The surface energy and mean nearest-neighbour distance given here for 13 films with (10-10) faces are calculated values (r2SCAN, VASP).

```
crystal,crystal structure,film,surface energy (J/m²),mean nearest-neighbour distance (Å)
NbW2(10-10),CdI2 type,11.7 Å,3.512,2.65
HfN(10-10),NiAs type,5.4 Å,2.119,2.17
InAgO2(10-10),R-3m,4.7 Å,1.703,2.05
InAuO2(10-10),R-3m,3.8 Å,1.392,2.02
LiGaPb2O6(10-10),P-31m,14.0 Å,1.250,1.97
ZnO(10-10),wurtzite,8.4 Å,1.103,1.90
AlAs(10-10),wurtzite,3.5 Å,0.616,2.38
InAs(10-10),wurtzite,3.7 Å,0.427,2.60
PdTe(10-10),NiAs type,7.2 Å,0.411,2.73
ZnSe(10-10),wurtzite,10.5 Å,0.379,2.40
Pb6Te5Se(10-10),P-3m1,7.8 Å,0.356,3.01
HgTe(10-10),wurtzite,4.0 Å,0.125,2.78
Cs2MgCdBr6(10-10),P-3m1,19.7 Å,0.103,2.91
```

- NbW2(10-10) has the highest surface energy of all entries, 3.512 J/m², while Cs2MgCdBr6(10-10) has the lowest surface energy, 0.103 J/m².
- A larger mean nearest-neighbour distance is mostly accompanied by a lower surface energy in this table.
- Although the mean nearest-neighbour distance of NbW2(10-10) (2.65 Å) is larger than that of ZnO(10-10) (1.90 Å), the surface energy of NbW2(10-10) (3.512 J/m²) is higher than that of ZnO(10-10) (1.103 J/m²).
- Likewise, the mean nearest-neighbour distance of HfN(10-10) (2.17 Å) is larger than that of LiGaPb2O6(10-10) (1.97 Å), while the surface energy of HfN(10-10) (2.119 J/m²) is higher than that of LiGaPb2O6(10-10) (1.250 J/m²).